Table of calculated Young's modulus and formation energy: crystals of space group R3m

Below are 18 crystals of space group R3m, each with its Young's modulus and formation energy as calculated with PBE+D3(BJ) in the unnamed code.

```
crystal     Young's modulus (GPa)  formation energy (eV/atom)
La4Te3S3                       34                     -1.7542
LiHO                           70                     -1.5633
MoTeS                          99                     -0.5942
In4SeS3                        41                     -0.5621
In4Se3S                        39                     -0.5020
GaInSe2                        43                     -0.4959
InSe                           38                     -0.4786
In8TeSe6S                      37                     -0.4591
BiSbS3                         61                     -0.4115
BiSbSeS2                       62                     -0.3969
TiGePTe2                       52                     -0.3644
BiSbSe2S                       60                     -0.3427
Zn2NCl                         47                     -0.3099
Ga2In2Te3S                     40                     -0.2829
GaInTe2                        39                     -0.2716
InTe                           34                     -0.2709
ReTeS                          62                     -0.0971
BiPTe2Se                       71                     -0.0629
```

We find no clear link between the Young's modulus and the formation energy in this set. For LiHO and BiPTe2Se, the formation energy differs clearly (-1.5633 eV/atom and -0.0629 eV/atom), although the Young's modulus is nearly the same (70 GPa and 71 GPa). BiPTe2Se has the highest formation energy in the table, at -0.0629 eV/atom, and La4Te3S3 the lowest, at -1.7542 eV/atom.